For 11 crystals of space group Imm2, the density of states near the Fermi level, density, volume per atom and formation energy listed here were obtained from calculations with PBEsol, carried out in Quantum ESPRESSO.

```
crystal,DOS within 0.2 eV of the Fermi level (states/eV per atom),density (g/cm³),volume per atom (Å³),formation energy (eV/atom)
TaCrN2,0.55,11.59,9.35,-1.0117
V4Fe4N,1.07,7.60,10.72,-0.2483
Zr3HfNbN5,0.35,8.92,11.45,-1.8144
BaSrRu2O6,0.48,7.04,12.33,-1.8620
Al3Ga2AsN4,0.13,4.58,12.75,-0.7298
Cu4Au3,0.27,14.49,13.84,-0.0241
HfAu7Pt,0.49,18.97,17.04,-0.2243
Ga2In3As2N3,0.12,6.31,17.80,-0.0315
La2HgSi2Pb,0.38,8.14,25.22,-0.4742
GaIn4Bi2P3,0.10,5.99,28.82,-0.0442
GeSn2Pb3,0.19,7.22,35.71,0.2256
```

The volume per atom generally increases with the formation energy. Where the formation energy is higher, the volume per atom is for the most part larger too. Compare Cu4Au3 and La2HgSi2Pb: the formation energy is higher for Cu4Au3 (-0.0241 eV/atom against -0.4742 eV/atom), whereas the volume per atom of Cu4Au3 is smaller (13.84 Å³ against 25.22 Å³). This does not follow the tendency.